For 12 films with (010) faces, we collect here the band gap, ionisation energy and electron affinity as obtained from PBEsol calculations carried out in VASP 6.6.1. The geometries were taken from an earlier relaxation with PBE.

```
crystal,crystal structure,film,band gap (eV),ionisation energy (eV),electron affinity (eV)
SiGeO4(010),Cc,13.3 Å,2.6,7.496,4.9
Na2S(010),Pnma,8.6 Å,1.9,3.990,2.1
ZnCdHgTe3(010),Cm,4.6 Å,1.7,5.342,3.6
AlGaSe3(010),Cc,10.3 Å,1.7,5.998,4.3
MgSiP2(010),Pna2_1,4.0 Å,1.7,5.935,4.3
Al2AsP(010),Cm,7.9 Å,1.2,5.571,4.4
HfSnO4(010),Cmmm,10.3 Å,1.2,7.011,5.8
BeCd2Se2S(010),Imm2,18.4 Å,1.2,5.458,4.3
Ge3TeSeS(010),Cm,4.0 Å,0.9,5.059,4.2
LiBC5(010),Amm2,7.6 Å,0.6,5.304,4.7
TlAgTe(010),Pnma,4.9 Å,0.5,3.760,3.2
GaIn2SbAs2(010),Imm2,13.1 Å,0.4,4.603,4.2
```

A larger electron affinity generally goes along with a higher ionisation energy in this set. An example of an exception is provided by LiBC5(010) and AlGaSe3(010). The electron affinity is larger for LiBC5(010) (4.7 eV) than for AlGaSe3(010) (4.3 eV), but the ionisation energy is lower for LiBC5(010), at 5.304 eV against 5.998 eV.